For each of 7 point defects in crystals that contain yttrium, the gap between filled and empty levels, distance to the site's neighbours and maximum atomic spin moment were calculated using PBEsol as implemented in the unnamed plane-wave code, and the results are collected in the following table.

| crystal | crystal structure | defect | gap between filled and empty levels (eV) | mean distance to neighbours (Å) | max. spin moment of an atom (μB) |
|---|---|---|---|---|---|
| Y2Sc4O9 | R3 | 11.1% N | 0.826 | 2.35 | 0.581 |
| LuYTa2O8 | C2 | 6.25% N | 0.468 | 1.98 | 0.491 |
| YNbO4 | P2/c | 12.5% N | 0.066 | 1.97 | 0.466 |
| Y2O3 | P-3m1 | 11.1% As | 0.000 | 2.74 | 0.358 |
| YVO4 | I4_1/a | W-doped, cell of 24 atoms | 0.000 | 1.80 | 0.241 |
| YAlO3 | R32 | Sn-doped, cell of 40 atoms | 0.097 | 2.23 | 0.149 |
| LaYNb2O8 | C2 | Ti-doped, cell of 24 atoms | 0.000 | 1.86 | 0.128 |

In most cases, a crystal whose maximum atomic spin moment is larger also has a gap between filled and empty levels that is larger. Y2O3 with 11.1% As and Sn-doped YAlO3 depart from this trend: Y2O3 with 11.1% As has the larger maximum atomic spin moment (0.358 μB against 0.149 μB), yet its gap between filled and empty levels is smaller (0.000 eV against 0.097 eV).